**Computed surface energy and mean nearest-neighbour distance for a set of films with (101) faces**

All entries in the table below, the surface energy and mean nearest-neighbour distance of 21 films with (101) faces, are results of calculations with MACE-MPA-0 performed in MACE.

<table>
<tr><th>crystal</th><th>crystal structure</th><th>film</th><th>surface energy (J/m²)</th><th>mean nearest-neighbour distance (Å)</th></tr>
<tr><td>Zr2Fe(101)</td><td>I4/mcm</td><td>10.4 Å</td><td>1.796</td><td>2.58</td></tr>
<tr><td>ScGa4Mo2(101)</td><td>I4/mmm</td><td>12.3 Å</td><td>1.404</td><td>2.61</td></tr>
<tr><td>CsFe2As2(101)</td><td>I4/mmm</td><td>7.2 Å</td><td>0.535</td><td>2.60</td></tr>
<tr><td>SrNi2As2(101)</td><td>I4/mmm</td><td>7.7 Å</td><td>0.646</td><td>2.47</td></tr>
<tr><td>CrSb2(101)</td><td>I4/mcm</td><td>4.3 Å</td><td>0.441</td><td>2.94</td></tr>
<tr><td>RbFe2Bi2(101)</td><td>I4/mmm</td><td>3.5 Å</td><td>0.536</td><td>2.74</td></tr>
<tr><td>CoPt(101)</td><td>P4/mmm</td><td>8.7 Å</td><td>1.819</td><td>2.55</td></tr>
<tr><td>Nb2WMo2(101)</td><td>I4/mmm</td><td>6.3 Å</td><td>2.902</td><td>2.63</td></tr>
<tr><td>Sc2BiBrO4(101)</td><td>P4/mmm</td><td>3.6 Å</td><td>0.472</td><td>2.10</td></tr>
<tr><td>Ni2Pd(101)</td><td>I4/mmm</td><td>5.2 Å</td><td>1.902</td><td>2.46</td></tr>
<tr><td>HfGeO4(101)</td><td>I4_1/a</td><td>8.8 Å</td><td>1.431</td><td>1.83</td></tr>
<tr><td>Zr2Ni(101)</td><td>I4/mcm</td><td>4.0 Å</td><td>1.718</td><td>2.55</td></tr>
<tr><td>Ta2Be(101)</td><td>I4/mcm</td><td>7.5 Å</td><td>2.445</td><td>2.47</td></tr>
<tr><td>ZnGa2S4(101)</td><td>I-42m</td><td>18.6 Å</td><td>0.448</td><td>2.28</td></tr>
<tr><td>NiPdSn4(101)</td><td>P4/mmm</td><td>3.7 Å</td><td>0.543</td><td>2.70</td></tr>
<tr><td>Al2Cu(101)</td><td>I4/mcm</td><td>9.4 Å</td><td>1.044</td><td>2.51</td></tr>
<tr><td>NiMo2(101)</td><td>I4/mcm</td><td>9.2 Å</td><td>2.507</td><td>2.47</td></tr>
<tr><td>NiW(101)</td><td>P4/mmm</td><td>10.8 Å</td><td>2.468</td><td>2.61</td></tr>
<tr><td>LaCo2Ge2(101)</td><td>I4/mmm</td><td>11.4 Å</td><td>1.322</td><td>2.45</td></tr>
<tr><td>CoPtSi4(101)</td><td>P4/mmm</td><td>6.4 Å</td><td>1.156</td><td>2.34</td></tr>
<tr><td>CoSn2(101)</td><td>I4/mcm</td><td>4.1 Å</td><td>0.799</td><td>2.61</td></tr>
</table>

The surface energy is highest for Nb2WMo2(101) (2.902 J/m²) and lowest for CrSb2(101) (0.441 J/m²). The surface energy does not follow the mean nearest-neighbour distance in any recognisable way across this set.